### Data on distance to the site's neighbours and change in volume per atom for magnesium-doped crystals

Covered here: 16 magnesium-doped crystals, each with its distance to the site's neighbours and change in volume per atom as calculated by PBEsol in the unnamed plane-wave code.

\begin{tabular}{lrrrr}
\hline
crystal & crystal structure & defect & mean distance to neighbours (Å) & change in volume (\%) \\
\hline
PbTiO3 & P4mm & Mg-doped, cell of 40 atoms & 2.0333 & 2.734 \\
Cu2O & P4\_2/nnm & Mg-doped, −1.5\% biaxial strain in the (001) plane, cell of 24 atoms & 1.9151 & 2.057 \\
LiH & rock salt & Mg-doped, cell of 54 atoms & 1.9696 & 1.603 \\
TaGaCd2P4 & Pmm2 & Mg-doped, cell of 32 atoms & 2.5446 & 1.054 \\
Al7GaAs8 & P-4m2 & Mg-doped, cell of 32 atoms & 2.5602 & 0.923 \\
GaAlP2 & P3m1 & Mg-doped, cell of 36 atoms & 2.4854 & 0.857 \\
GaN & zinc blende & Mg-doped, cell of 32 atoms & 2.0406 & 0.758 \\
TiAl & C2/m & Mg-doped, cell of 36 atoms & 2.8690 & 0.748 \\
Ga4InAs5 & R3m & Mg-doped, cell of 40 atoms & 2.5434 & 0.457 \\
Cu3Ag3Sn2 & Pm & Mg-doped, cell of 32 atoms & 2.8915 & 0.453 \\
Ti2In5 & P4/mbm & Mg-doped, cell of 28 atoms & 3.0296 & 0.079 \\
CdSe & rock salt & Mg-doped, cell of 54 atoms & 2.7736 & -0.284 \\
InP & rock salt & Mg-doped, cell of 32 atoms & 2.7401 & -0.530 \\
Ga3InAs4 & P-43m & Mg-doped, cell of 32 atoms & 2.5412 & -0.543 \\
InCuSe2 & I-42d & Mg-doped, cell of 32 atoms & 2.5687 & -0.787 \\
InSb & Cmcm & Mg-doped, cell of 24 atoms & 3.1605 & -1.123 \\
\hline
\end{tabular}

Values of distance to the site's neighbours range from 1.9151 Å for Mg-doped Cu2O up to 3.1605 Å for Mg-doped InSb. Across the table, change in volume per atom mostly falls as distance to the site's neighbours increases, so a larger distance to the site's neighbours tends to mean a smaller change in volume per atom. Consider Mg-doped TiAl and Mg-doped Ga3InAs4. Although the distance to the site's neighbours of Mg-doped TiAl is larger (2.8690 Å against 2.5412 Å), its change in volume per atom is larger: 0.748 % against -0.543 %. Averaged over the 6 crystals that contain indium, the distance to the site's neighbours is 2.7639 Å. For the rest, it is 2.4083 Å. Similar distance to the site's neighbours need not mean similar change in volume per atom: Mg-doped TaGaCd2P4 (2.5446 Å, 1.054 %) and Mg-doped InCuSe2 (2.5687 Å, -0.787 %) show this.